Listed here are 13 crystals of four elements with their maximum atomic spin moment and density of states near the Fermi level. The values come from calculations with LDA, run in FLEUR MaX-R8.1. All structures were first relaxed with PBE. Being fixed by the formula, the mean atomic mass is listed for reference and was not calculated.

| crystal | max. spin moment of an atom (μB) | DOS within 0.2 eV of the Fermi level (states/eV per atom) | mean atomic mass (u) |
|---|---|---|---|
| HfTiCoSi2 (I-4m2) | 0.15 | 1.2 | 68.29 |
| MnFeCo2Ni4 (Pmm2) | 2.74 | 1.2 | 57.93 |
| AlInCo4Ru2 (R-3m) | 1.43 | 1.1 | 72.46 |
| Co2PdPtGe2 (P-6m2) | 0.94 | 1.0 | 94.10 |
| HfCoNiSi2 (I-4m2) | 0.00 | 0.8 | 70.46 |
| Co2Cu3AgSn2 (Amm2) | 0.38 | 0.8 | 81.72 |
| Sr2PdIrO6 (I4/m) | 0.72 | 0.7 | 56.99 |
| VFeCoGe (F-43m) | 0.99 | 0.6 | 59.59 |
| Nb2VCN2 (P-3m1) | 0.00 | 0.6 | 46.13 |
| SrFeCO2 (P4/mmm) | 1.82 | 0.4 | 37.49 |
| Mn2Al2GaPb (P4mm) | 2.04 | 0.4 | 73.46 |
| Al4CoRhIr2 (P4/mmm) | 0.21 | 0.3 | 81.78 |
| Mn2Al2GaGe (P4mm) | 1.91 | 0.3 | 51.03 |

No clear relation between mean atomic mass and maximum atomic spin moment appears in this table. Among the 3 crystals that contain manganese, the maximum atomic spin moment averages 2.23 μB. The remaining crystals average 0.66 μB.